Computed effective electron mass and band gap for crystals that contain chlorine

The table below lists the effective electron mass and band gap of 9 crystals that contain chlorine, calculated with mBJ in VASP. The crystal structures were relaxed beforehand with another method, PBEsol. Unlike the other columns, the mean atomic mass comes from the chemical formula, not from the calculations.

```
crystal	electron mass (mₑ)	band gap (eV)	mean atomic mass (u)
YClO (P4/nmm)	1.099	6.2	47
Na3Ca2Cl7 (I4/mmm)	1.024	6.4	33
K3Ca2Cl7 (I4/mmm)	1.021	6.7	37
Rb3Ca2Cl7 (I4/mmm)	1.003	6.7	49
Cs3Ca2Cl7 (I4/mmm)	0.953	6.7	61
Cu3TeS3Cl (R3m)	0.839	1.0	56
Cs4IClF2 (P4/m)	0.566	5.5	91
Cs2InAgCl6 (Fm-3m)	0.395	2.3	70
Na4I3Cl (Pm-3m)	0.381	6.1	64
```

- In most cases a crystal with a larger effective electron mass than another has a lower mean atomic mass.
- Not every pair follows this. For Cs4IClF2 and Na4I3Cl the effective electron mass is 0.566 mₑ and 0.381 mₑ, and the mean atomic mass is 91 u and 64 u, so Cs4IClF2 has the larger effective electron mass but the higher mean atomic mass.
- YClO has the largest effective electron mass, 1.099 mₑ, and Na4I3Cl the smallest, 0.381 mₑ.